The table lists the band gap and effective electron mass of 11 crystals of space group Cmmm, which I calculated with PBE in VASP. The crystal structures had been relaxed with PBEsol before these calculations.

```
crystal     band gap (eV)  electron mass (mₑ)
LiAg2Br3              0.9               0.220
GeSnO4                1.0               0.189
TiSiO4                1.1               0.834
NbBiO4                1.3               0.517
Ba2SrTi3O9            1.8               0.575
LaNbO4                2.0               0.771
NbInO4                2.1               0.635
Si3CO8                2.1               0.531
SnSiO4                2.2               0.274
HfSnO4                2.4               0.339
Si3GeO8               3.9               0.426
```

I find no clear link between the effective electron mass and the band gap in this set. Of all entries, TiSiO4 shows the largest effective electron mass, at 0.834 mₑ, while the smallest effective electron mass belongs to GeSnO4, at 0.189 mₑ.